**Computed values for point defects in crystals that contain zinc: maximum gap near the Fermi level, substitution energy and distance to the site's neighbours**

For 6 point defects in crystals that contain zinc we have calculated the maximum gap near the Fermi level, substitution energy and distance to the site's neighbours with PBEsol, using GPAW 26.7.0, and the results are collected in the following table.

```
crystal     crystal structure                      defect  max. gap near the Fermi level (eV)  substitution energy (eV)  mean distance to neighbours (Å)
ZnS               zinc blende  Cl-doped, cell of 32 atoms                                 1.9                      1.74                            2.536
ZnCd3Se4                P-43m  Li-doped, cell of 32 atoms                                 0.8                      0.12                            2.517
Zn3Cd2S5                  R3m  Mg-doped, cell of 30 atoms                                 1.4                     -1.25                            2.451
Cu2ZnSnSe4                I-4  Al-doped, cell of 32 atoms                                 0.3                     -1.07                            2.423
ZnTe              zinc blende   P-doped, cell of 32 atoms                                 1.3                      0.92                            2.311
Cu2ZnSnS4               I-42m  Al-doped, cell of 32 atoms                                 0.2                     -1.56                            2.283
```

The largest distance to the site's neighbours in the table belongs to Cl-doped ZnS (2.536 Å), the smallest to Al-doped Cu2ZnSnS4 (2.283 Å). As a broad tendency, the crystals with the larger distance to the site's neighbours are also those with the larger maximum gap near the Fermi level, but the tendency admits exceptions. Li-doped ZnCd3Se4 is an exception: its distance to the site's neighbours is larger than that of Mg-doped Zn3Cd2S5 (2.517 Å against 2.451 Å), yet its maximum gap near the Fermi level is smaller, 0.8 eV against 1.4 eV.